## Computed volume per atom and density of states at the Fermi level of crystals that contain carbon

This page collects calculated values of volume per atom and density of states at the Fermi level for 7 crystals that contain carbon. All calculations were carried out in GPAW with PW91.

```
crystal,structure,volume per atom (Å³),DOS at the Fermi level (states/eV per atom)
NbSiC2,P6_3mc,12.43,0.5
TaSiGeC,R3m,17.04,0.4
ZrSiGeC,R3m,18.82,0.3
TaSiC2,P6_3mc,12.48,0.4
SiGePbC,R3m,20.47,0.1
NbSiGeC,R3m,17.09,0.6
SnGeSiC,R3m,19.02,0.0
```

The density of states at the Fermi level is highest for NbSiGeC and lowest for SnGeSiC, with values of 0.6 states/eV per atom and 0.0 states/eV per atom respectively. The volumes per atom and densities of states at the Fermi level broadly run against each other: where the volume per atom is larger, the density of states at the Fermi level is mostly lower. One departure concerns NbSiGeC and TaSiC2. The volume per atom is 17.09 Å³ for NbSiGeC and 12.48 Å³ for TaSiC2, while the density of states at the Fermi level is 0.6 states/eV per atom and 0.4 states/eV per atom respectively, so the density of states at the Fermi level of NbSiGeC is higher despite the larger volume per atom. ZrSiGeC and SnGeSiC have nearly the same volume per atom (18.82 Å³ and 19.02 Å³) but clearly different densities of states at the Fermi level (0.3 states/eV per atom and 0.0 states/eV per atom).